For 11 crystals with the cubic perovskite structure, the longitudinal speed of sound and lattice parameter a given here were obtained from MACE-MPA-0+D3(BJ) calculations carried out with MACE 0.3.16.

| crystal | longitudinal speed of sound (km/s) | a (Å) |
|---|---|---|
| RbPbI3 | 2.42 | 6.299 |
| CsZnCl3 | 4.09 | 4.995 |
| GaBiO3 | 5.73 | 3.877 |
| PbZrO3 | 5.85 | 4.185 |
| BaSnO3 | 6.05 | 4.157 |
| BaZrO3 | 6.74 | 4.233 |
| SrZrO3 | 7.39 | 4.174 |
| BaTiO3 | 7.39 | 4.006 |
| SrTiO3 | 8.08 | 3.917 |
| CaZrO3 | 8.12 | 4.140 |
| MgTiO3 | 8.72 | 3.823 |

The longitudinal speed of sound is highest for MgTiO3, at 8.72 km/s, and lowest for RbPbI3, at 2.42 km/s. There is a general tendency for the lattice parameter a to be smaller in crystals whose longitudinal speed of sound is higher. This is not without exceptions. SrZrO3, whose longitudinal speed of sound of 7.39 km/s is higher than that of GaBiO3 (5.73 km/s), has a lattice parameter a of 4.174 Å, which is larger than the 3.877 Å of GaBiO3. A mean longitudinal speed of sound of 8.06 km/s is found for the 3 crystals that contain titanium, against 5.80 km/s for all other entries. In the series CaZrO3 8.12 km/s, SrZrO3 7.39 km/s, BaZrO3 6.74 km/s, each step down the group brings a decrease in the longitudinal speed of sound.